Calculated density of states near the Fermi level and substitution energy of titanium-doped crystals

I have now computed density of states near the Fermi level and substitution energy for 13 titanium-doped crystals with PBEsol, running Quantum ESPRESSO, and the results are collected in the following table.

```
crystal     crystal structure                                                                defect  DOS within 0.4 eV of the Fermi level (states/eV per atom)  substitution energy (eV)
MnAl6                    Cmcm                                            Ti-doped, cell of 28 atoms                                                      0.450                       1.3
ScAu2                  I4/mmm                                            Ti-doped, cell of 27 atoms                                                      0.360                       1.1
SrCaZr2Al8                R3m                                            Ti-doped, cell of 48 atoms                                                      0.486                       0.8
ZrHfN2                  P-3m1                                            Ti-doped, cell of 32 atoms                                                      0.269                       0.4
ZrV2                 I4_1/amd   Ti-doped, −1.2% biaxial strain in the (001) plane, cell of 24 atoms                                                      1.747                       0.1
MgZn2             cubic Laves                                            Ti-doped, cell of 24 atoms                                                      0.332                      −0.2
Cr3Si                   Pm-3n                                            Ti-doped, cell of 32 atoms                                                      0.655                      −0.2
NbCo2             cubic Laves                                            Ti-doped, cell of 24 atoms                                                      1.481                      −0.4
MoGe2                  I4/mmm     Ti-doped, +1% biaxial strain in the (001) plane, cell of 27 atoms                                                      0.312                      −0.6
ZrVN2                   P-3m1  Ti-doped, −4.5% biaxial strain in the (0001) plane, cell of 36 atoms                                                      0.546                      −0.7
WMo2                CdI2 type                                            Ti-doped, cell of 27 atoms                                                      0.571                      −0.9
TaCd3                  P4/mmm   Ti-doped, +0.5% biaxial strain in the (001) plane, cell of 32 atoms                                                      0.440                      −1.1
WMoN2                    P3m1                                            Ti-doped, cell of 32 atoms                                                      0.423                      −2.9
```

Of the crystals in the table, Ti-doped MnAl6 has the highest substitution energy (1.3 eV) and Ti-doped WMoN2 the lowest substitution energy (−2.9 eV). I see no clear relation between density of states near the Fermi level and substitution energy in this table. The mean substitution energy differs between the two groups, at −1.5 eV for the 3 crystals that contain molybdenum and 0.1 eV for all others.